A table of distance to the site's neighbours, change in volume per atom and gap between filled and empty levels for niobium-doped crystals that contain oxygen

Take 10 niobium-doped crystals that contain oxygen. Their distance to the site's neighbours, change in volume per atom and gap between filled and empty levels were worked out with PBE in VASP 6.6.1, and that is what the table shows.

```
crystal	crystal structure	defect	mean distance to neighbours (Å)	change in volume (%)	gap between filled and empty levels (eV)
ZnWO4	P2/c	Nb-doped, cell of 24 atoms	2.03	0.3	0.0
KLiTa2O6	R3	Nb-doped, cell of 40 atoms	2.01	0.1	2.6
SrTiO3	cubic perovskite	Nb-doped, cell of 40 atoms	1.98	1.2	0.0
HfO2	I4_1/amd	Nb-doped, cell of 30 atoms	2.06	-0.3	0.3
Ba2MgWO6	Fm-3m	Nb-doped, cell of 40 atoms	2.01	0.7	0.0
Ba3Ta2CdO9	P-3m1	Nb-doped, cell of 30 atoms	2.02	0.0	3.2
LaLuTa2O8	C2	Nb-doped, cell of 24 atoms	1.90	0.0	3.7
Li2ZrTeO6	R3	Nb-doped, cell of 40 atoms	2.00	0.6	0.0
TaAlPb2O6	P4/mmm	Nb-doped, cell of 40 atoms	1.99	-0.1	1.4
HfZn2SnO6	R3	Nb-doped, cell of 40 atoms	2.05	0.3	0.0
```

Looking across the table, a larger change in volume per atom tends to come with a smaller gap between filled and empty levels. Compare Nb-doped Ba3Ta2CdO9 with Nb-doped HfO2. The change in volume per atom is larger for Nb-doped Ba3Ta2CdO9 (0.0 % against -0.3 %), but the gap between filled and empty levels of Nb-doped Ba3Ta2CdO9 is larger (3.2 eV against 0.3 eV). The mean gap between filled and empty levels is 2.7 eV for the 4 crystals that contain tantalum and 0.0 eV for all the rest.